## Lattice parameter a and elastic constant C11 for a set of crystals with the Heusler structure

This table collects calculated lattice parameter a and elastic constant C11 for 9 crystals with the Heusler structure. The calculations were carried out in SevenNet with SevenNet-0.

| crystal | a (Å) | C11 (GPa) |
|---|---|---|
| TiTaW2 | 6.4119 | 267.6 |
| TaWMo2 | 6.4113 | 310.4 |
| BeAgPt2 | 6.1875 | 178.6 |
| LiGa2Pt | 6.1818 | 95.5 |
| VNi2Sn | 6.0429 | 91.6 |
| VFe2Sn | 5.9800 | 173.6 |
| Al2CoRh | 5.8819 | 211.9 |
| MgFeCo2 | 5.8373 | 206.8 |
| LiCo2Si | 5.4786 | 217.3 |

The lattice parameter a ranges from 5.4786 Å for LiCo2Si up to 6.4119 Å for TiTaW2. In this table there is no clear relationship between the elastic constant C11 and the lattice parameter a. The mean lattice parameter a is 5.7326 Å for the 3 crystals that contain cobalt and 6.2026 Å for all the others.